## Calculated mean nearest-neighbour distance and density of crystals that contain carbon

The following 10 crystals that contain carbon were calculated with r2SCAN in VASP 6.6.1, and the table gives their mean nearest-neighbour distance and density. Unlike the other columns, the mean atomic mass is obtained from the formula and not computed.

```
crystal     structure  mean nearest-neighbour distance (Å)  density (g/cm³)  mean atomic mass (u)
CaCdC2O6       P2_1/c                                1.493             3.71                 27.25
Cr2C        CdI2 type                                1.951             6.61                 38.67
GeC                Pm                                1.798             5.61                 42.32
TiNb3CN3          R3m                                2.161             7.44                 47.58
Y6AlGaC2         R-3m                                2.635             4.70                 65.42
Zr5Hf3C2N6         Pm                                2.272             9.42                 68.73
GeSn5C4           R3m                                2.244             6.44                 71.42
NbWSiC           Pmm2                                2.313             9.63                 79.21
TaSbC2         P6_3mc                                2.101             6.89                 81.68
Y3PbC           Pm-3m                                2.657             6.82                 97.19
```

The mean atomic mass and the mean nearest-neighbour distance broadly rise together: a higher mean atomic mass usually comes with a larger mean nearest-neighbour distance. The tendency does not hold for TaSbC2 compared with Y6AlGaC2. With a higher mean atomic mass (81.68 u, against 65.42 u for Y6AlGaC2), TaSbC2 has a smaller mean nearest-neighbour distance, 2.101 Å against 2.635 Å. The largest mean nearest-neighbour distance in the table belongs to Y3PbC (2.657 Å), the smallest to CaCdC2O6 (1.493 Å).